Band gap, ionisation energy and electron affinity calculated for single layers

Below are the calculated band gap, ionisation energy and electron affinity of 6 single layers. All values come from PBEsol+D3 calculations in GPAW. The crystal structures were relaxed beforehand with PBEsol.

| crystal | band gap (eV) | ionisation energy (eV) | electron affinity (eV) |
|---|---|---|---|
| As2Te3 | 0.8 | 4.5 | 3.721 |
| As2Se3 | 1.4 | 5.2 | 3.820 |
| InSbTe2Se | 0.6 | 5.3 | 4.730 |
| As2S3 | 1.9 | 5.8 | 3.838 |
| As2O3 | 4.1 | 6.1 | 1.934 |
| CaMg2Cl6 | 5.5 | 8.4 | 2.870 |

- In this set, InSbTe2Se has the smallest band gap, 0.6 eV, and CaMg2Cl6 the largest, 5.5 eV.
- Crystals with a higher ionisation energy mostly have a larger band gap as well.
- The tendency fails for InSbTe2Se and As2Te3. Although InSbTe2Se has the higher ionisation energy, 5.3 eV against 4.5 eV, its band gap of 0.6 eV is smaller than the 0.8 eV of As2Te3.